# Minimum optical phonon frequency, Young's modulus, Poisson's ratio and bulk modulus in a set of crystals of three elements

For 14 crystals of three elements, I computed the minimum optical phonon frequency, Young's modulus, Poisson's ratio and bulk modulus with UPET at the PET-OMat-S level, and the results are collected in the following table.

| crystal | min. optical phonon at Γ (cm⁻¹) | Young's modulus (GPa) | Poisson's ratio | bulk modulus (GPa) |
|---|---|---|---|---|
| CsBaSb4 (Pm) | 36 | 24.9 | 0.275 | 18 |
| Al2TeSe2 (P1) | 49 | 41.9 | 0.205 | 24 |
| Mg2TeSe (R3m) | 44 | 35.5 | 0.349 | 39 |
| LiMgSb (half-Heusler) | 127 | 50.0 | 0.298 | 41 |
| NbInBi (Cc) | 44 | 97.8 | 0.286 | 76 |
| HfCoF6 (Fm-3m) | 13 | 84.7 | 0.325 | 81 |
| Al2Ni3Sb2 (Cm) | 102 | 136.9 | 0.299 | 114 |
| YAl8Co4 (I4/mmm) | 121 | 201.3 | 0.235 | 127 |
| Al5Co4Au (Cm) | 92 | 153.4 | 0.320 | 142 |
| Al10WMo (P312) | 132 | 244.7 | 0.214 | 143 |
| Ti2AlRu (P4/mmm) | 176 | 124.0 | 0.357 | 145 |
| NbAl2Co (P4/mmm) | 123 | 189.0 | 0.298 | 156 |
| Ga2FeO4 (spinel) | 126 | 170.6 | 0.326 | 163 |
| VWB2 (Amm2) | 219 | 505.8 | 0.214 | 295 |

Ti2AlRu has the highest Poisson's ratio in the table, at 0.357, while Al2TeSe2 has the lowest, at 0.205. I find no clear connection between the Young's modulus and the Poisson's ratio of these crystals.